# Results for crystals of space group Pmmm that contain rhodium: Debye temperature, bulk modulus and lattice parameter a

We calculated the Debye temperature, bulk modulus and lattice parameter a of 8 crystals of space group Pmmm that contain rhodium. The calculations used SevenNet-0 and were run in SevenNet.

| crystal | elastic Debye temperature (K) | bulk modulus (GPa) | a (Å) |
|---|---|---|---|
| TiTaCo2Rh2Ru2 | 308 | 235.64 | 3.72 |
| FeCoPtRh | 333 | 165.37 | 3.68 |
| Fe2Ni5Rh | 369 | 174.42 | 3.56 |
| MnInNiRh | 261 | 143.44 | 3.48 |
| MnGaNiRh | 295 | 139.29 | 3.44 |
| MnZnNiRh | 239 | 141.48 | 3.10 |
| AlCoRh | 307 | 135.93 | 2.86 |
| AlRhMo | 252 | 159.15 | 2.84 |

As a tendency, the bulk modulus is higher in crystals whose lattice parameter a is larger. MnGaNiRh and AlRhMo break the tendency. With 3.44 Å, MnGaNiRh has a larger lattice parameter a than AlRhMo, which has 2.84 Å. Yet the bulk modulus of MnGaNiRh, 139.29 GPa, is lower than that of AlRhMo, 159.15 GPa. Of all crystals in the table, TiTaCo2Rh2Ru2 has the largest lattice parameter a and AlRhMo the smallest.